We calculated the mean nearest-neighbour distance and Fermi velocity for 13 crystals that contain tungsten with revPBE in GPAW 26.7.0, and the results are listed below.

```
crystal	mean nearest-neighbour distance (Å)	mean Fermi velocity (×10⁵ m/s)
NbW2 (I4/mmm)	2.78	7.84
TaW3 (Fm-3m)	2.79	7.47
TaW2 (I4/mmm)	2.78	7.35
W2Mo (I4/mmm)	2.76	7.07
WSiC (I4mm)	2.24	4.96
WSiGe (I4mm)	2.66	4.68
W2SiC (P-6m2)	2.31	4.67
VW (Cmmm)	2.67	4.57
WC (NiAs type)	2.22	4.02
W2Ge (I4/mmm)	2.74	3.99
Al2W (antifluorite)	2.66	3.68
VWC2 (Pmm2)	2.17	2.85
TiWC (P3m1)	2.13	2.18
```

There is a tendency here: a higher Fermi velocity usually goes along with a larger mean nearest-neighbour distance. Here is one case that does not fit: the Fermi velocity is 4.96 ×10⁵ m/s for WSiC and 3.99 ×10⁵ m/s for W2Ge, while the mean nearest-neighbour distance is 2.24 Å for WSiC and 2.74 Å for W2Ge, so WSiC has the smaller mean nearest-neighbour distance of the two. The largest mean nearest-neighbour distance belongs to TaW3 (2.79 Å), and the smallest to TiWC (2.13 Å). WC and W2Ge have nearly the same Fermi velocity (4.02 ×10⁵ m/s and 3.99 ×10⁵ m/s), but clearly different values of the mean nearest-neighbour distance: 2.22 Å and 2.74 Å.